**Outward shift of the neighbours and maximum shift of a host atom across point defects in crystals that contain germanium**

Here we have 15 point defects in crystals that contain germanium, and for each one the outward shift of the neighbours and maximum shift of a host atom were calculated with PET-MAD-S 1.6, using UPET.

| crystal | crystal structure | defect | mean outward shift of neighbours (Å) | max. shift of a host atom (Å) |
|---|---|---|---|---|
| Si4Ge5Sn | Cm | Si vacancy (site 2 of 4), cell of 29 atoms | -0.526 | 1.981 |
| SiGe7 | R3 | Ge vacancy (site 2 of 3), cell of 31 atoms | -0.456 | 1.184 |
| Ti3Co3SiGe2 | P-6 | Ge vacancy (next to 6 Co and 3 Ti), cell of 26 atoms | -0.238 | 0.598 |
| Si8GeSn3 | P31m | Si vacancy (next to 1 Ge and 3 Sn), cell of 35 atoms | -0.367 | 0.441 |
| Si3Ge2C | I-4m2 | C-on-Ge antisite, cell of 30 atoms | -0.354 | 0.425 |
| Si4GeC3 | P-43m | C vacancy, cell of 31 atoms | 0.045 | 0.384 |
| Si2GeC | P-4m2 | C vacancy, cell of 31 atoms | -0.148 | 0.270 |
| Si6GeC5 | Pmm2 | C-on-Si antisite (site 2 of 4), cell of 48 atoms | -0.234 | 0.255 |
| Si2GeSnC4 | Pm | C vacancy (next to 1 Ge, 1 Si and 2 Sn), cell of 31 atoms | -0.032 | 0.238 |
| PdPt5Si5Ge | P4mm | Si vacancy (site 3 of 5), cell of 47 atoms | 0.136 | 0.178 |
| Li2CdSiGe2 | R3m | Ge-on-Si antisite, cell of 24 atoms | 0.057 | 0.082 |
| BaAlGe | P-6m2 | Ge-on-Al antisite, cell of 24 atoms | 0.058 | 0.058 |
| Ru4Si3Ge | R3 | Ge-on-Si antisite, cell of 32 atoms | 0.022 | 0.058 |
| SiGe2 | P3m1 | Ge-on-Si antisite (site 2 of 4), cell of 36 atoms | 0.041 | 0.046 |
| Si6Ge5Sn | P3m1 | Ge-on-Si antisite (site 2 of 6), cell of 36 atoms | 0.040 | 0.044 |

Of all the crystals here, the outward shift of the neighbours is largest for the Si vacancy in PdPt5Si5Ge (0.136 Å) and smallest for the Si vacancy in Si4Ge5Sn (-0.526 Å). If you sort by outward shift of the neighbours, the maximum shifts of a host atom tend to drop as you go, so a larger outward shift of the neighbours mostly goes with a smaller maximum shift of a host atom. An exception is the Si vacancy in PdPt5Si5Ge: its outward shift of the neighbours is larger than that of the Ge-on-Si antisite in Si6Ge5Sn (0.136 Å against 0.040 Å), yet its maximum shift of a host atom is larger (0.178 Å against 0.044 Å).